Below are minimum direct gaps of 7 crystals of space group C2/m. None of the values is measured. They were computed in GPAW with GLLB-SC. The structures were relaxed beforehand with PBE. The formula determines the mean atomic mass. No calculation was involved.

| crystal | minimum direct gap (eV) | mean atomic mass (u) |
|---|---|---|
| Al2O3 | 8.020 | 20.39 |
| ZrSi3O8 | 6.050 | 25.29 |
| Al2S3 | 3.556 | 30.03 |
| In2Si2O7 | 5.287 | 36.16 |
| HfTi3O8 | 3.899 | 37.51 |
| Al2Se3 | 2.243 | 58.18 |
| ZnPtSe2 | 1.427 | 104.60 |

At the top of the minimum direct gap range is Al2O3, with 8.020 eV. At the bottom is ZnPtSe2, with 1.427 eV. The mean atomic mass and the minimum direct gap tend to move in opposite directions. Crystals with a higher mean atomic mass mostly have a smaller minimum direct gap. Not every pair fits. For In2Si2O7, the mean atomic mass is 36.16 u, higher than the 30.03 u of Al2S3. Its minimum direct gap of 5.287 eV is larger than the 3.556 eV of Al2S3. Down one group: Al2O3 8.020 eV, Al2S3 3.556 eV, Al2Se3 2.243 eV. The minimum direct gap falls at each step. A mean minimum direct gap of 5.814 eV holds for the 4 crystals that contain oxygen. The remaining ones average 2.409 eV.